The table lists Young's modulus, Debye temperature, minimum optical phonon frequency and mean nearest-neighbour distance for 10 crystals that contain chlorine. All values were calculated with PBEsol in Quantum ESPRESSO.

| crystal | structure | Young's modulus (GPa) | elastic Debye temperature (K) | min. optical phonon at Γ (cm⁻¹) | mean nearest-neighbour distance (Å) |
|---|---|---|---|---|---|
| Cs2SnBr4Cl2 | I4/mmm | 15.6 | 123.59 | 26.56 | 2.8233 |
| CsClO3 | R3m | 21.4 | 185.95 | 69.00 | 1.8451 |
| NaCdCl3 | cubic perovskite | 33.0 | 226.69 | -93.05 | 2.7799 |
| BaCl2 | fluorite | 34.8 | 200.28 | 131.14 | 3.1351 |
| PbCl2 | fluorite | 35.0 | 168.30 | 78.68 | 2.9963 |
| Ba2AuClO2 | R-3m | 37.7 | 175.09 | 42.46 | 2.3996 |
| LaCl3 | P6_3/m | 47.9 | 244.79 | 82.99 | 2.9183 |
| SrClF | P4/nmm | 69.0 | 317.21 | 104.62 | 2.6661 |
| Sr3NCl3 | Pm-3m | 72.6 | 322.09 | -119.58 | 2.8297 |
| ZrBN2Cl | I-4m2 | 94.7 | 409.03 | 166.69 | 1.7909 |

Sorting by Debye temperature roughly sorts by Young's modulus too. The crystals with a higher Debye temperature mostly show a higher Young's modulus. Not every pair fits. For NaCdCl3, the Debye temperature is 226.69 K, higher than the 175.09 K of Ba2AuClO2. Its Young's modulus of 33.0 GPa is lower than the 37.7 GPa of Ba2AuClO2. The Young's modulus spans from 15.6 GPa for Cs2SnBr4Cl2 to 94.7 GPa for ZrBN2Cl. Negative entries in the table mark imaginary phonon frequencies. Such a frequency shows that the structure is not stable in this form.